Hydrogen interstitials: maximum shift of a host atom and density of states near the Fermi level

Below are the calculated maximum shift of a host atom and density of states near the Fermi level of 12 hydrogen interstitials. The calculations used PBEsol as implemented in the unnamed code.

| crystal | crystal structure | defect | max. shift of a host atom (Å) | DOS within 0.4 eV of the Fermi level (states/eV per atom) |
|---|---|---|---|---|
| Ag4SnBi | F-43m | H interstitial, cell of 25 atoms | 0.249 | 0.31 |
| TaGe2 | P6_222 | H interstitial, cell of 28 atoms | 0.180 | 0.31 |
| Pt2Sn3 | P6_3/mmc | H interstitial, cell of 31 atoms | 0.176 | 0.30 |
| Ti6AlSiC4 | P-6m2 | H interstitial, cell of 49 atoms | 0.154 | 0.31 |
| Li7Mg | P-6m2 | H interstitial, cell of 49 atoms | 0.128 | 0.43 |
| HfRu | Cmmm | H interstitial, −2% biaxial strain in the (110) plane, cell of 33 atoms | 0.116 | 0.30 |
| Zr3AlIn2 | P4/mmm | H interstitial, cell of 25 atoms | 0.116 | 0.65 |
| Si4GeC2 | R3m | H interstitial, cell of 43 atoms | 0.100 | 0.19 |
| PaN | rock salt | H interstitial, cell of 33 atoms | 0.084 | 0.87 |
| IrMo | R-3m | H interstitial, cell of 33 atoms | 0.048 | 0.80 |
| GaCu6Sn | P-6m2 | H interstitial, cell of 25 atoms | 0.047 | 0.28 |
| NbO | Pm-3m | H interstitial, cell of 25 atoms | 0.005 | 0.37 |

Of all the entries, the H interstitial in Ag4SnBi reaches the largest maximum shift of a host atom and the H interstitial in NbO the smallest, with 0.249 Å and 0.005 Å respectively. Sorting the crystals by maximum shift of a host atom does not bring any clear order into their densities of states near the Fermi level.